The table lists shear modulus and Debye temperature for 8 crystals of space group P31m. All values were calculated with PBEsol in the unnamed code.

| crystal | shear modulus (GPa) | elastic Debye temperature (K) |
|---|---|---|
| Cd6Te3SeS2 | 14 | 172.4 |
| Li2Al3AgTe6 | 14 | 188.6 |
| LiAl3Ag2Te6 | 16 | 192.4 |
| Cd6SeS5 | 17 | 210.2 |
| MgZn5Te3S3 | 23 | 253.8 |
| MgZn2Cd3O6 | 26 | 293.8 |
| SiGe6Sn5 | 34 | 274.4 |
| AlGa2In3P6 | 38 | 352.5 |

At 352.5 K, AlGa2In3P6 has the highest Debye temperature in the table. At the other end stands Cd6Te3SeS2, with 172.4 K. Crystals with a higher Debye temperature mostly have a higher shear modulus as well. The rule has exceptions. One exception is MgZn2Cd3O6. Its Debye temperature of 293.8 K exceeds the 274.4 K of SiGe6Sn5. Its shear modulus, 26 GPa, is nevertheless lower than the 34 GPa of SiGe6Sn5. Averaged over the 4 crystals that contain tellurium, the Debye temperature is 201.8 K. Averaged over the others, it is 282.7 K.